**Comparing gallium-doped crystals by maximum atomic spin moment and maximum gap near the Fermi level**

The table below lists the maximum atomic spin moment and maximum gap near the Fermi level of 9 gallium-doped crystals, all calculated with r2SCAN in the unnamed plane-wave code. Before any of these values were calculated, the structures were relaxed using PBEsol.

| crystal | crystal structure | defect | max. spin moment of an atom (μB) | max. gap near the Fermi level (eV) |
|---|---|---|---|---|
| ZrHfGe2O8 | I-4 | Ga-doped, cell of 24 atoms | 0.11 | 4.6 |
| Si2GeO6 | C2 | Ga-doped, cell of 36 atoms | 0.13 | 5.2 |
| SiO2 | C222_1 | Ga-doped, cell of 36 atoms | 0.16 | 5.9 |
| SiGeN2O | P2_1 | Ga-doped, cell of 30 atoms | 0.17 | 4.0 |
| SiGeO4 | C2 | Ga-doped, cell of 36 atoms | 0.19 | 4.4 |
| SrTiGeO5 | P2_1/c | Ga-doped, cell of 32 atoms | 0.27 | 3.1 |
| Sn3N4 | P31c | Ga-doped, cell of 28 atoms | 0.29 | 0.9 |
| TiNi4SiO8 | F-43m | Ga-doped, cell of 28 atoms | 1.59 | 2.2 |
| MnNiF4 | Cmmm | Ga-doped, cell of 24 atoms | 4.21 | 1.8 |

For maximum gap near the Fermi level, Ga-doped SiO2 sits at the upper end of the table with 5.9 eV and Ga-doped Sn3N4 at the lower end with 0.9 eV. As a loose trend, the maximum gap near the Fermi level is smaller in those crystals whose maximum atomic spin moment is larger. The comparison of Ga-doped SiO2 with Ga-doped ZrHfGe2O8 goes against the trend. With 0.16 μB to 0.11 μB, Ga-doped SiO2 has the larger maximum atomic spin moment, but with 5.9 eV to 4.6 eV, its maximum gap near the Fermi level is the larger of the two. A mean maximum gap near the Fermi level of 4.3 eV for the 5 crystals that contain silicon compares with 2.6 eV for all the others.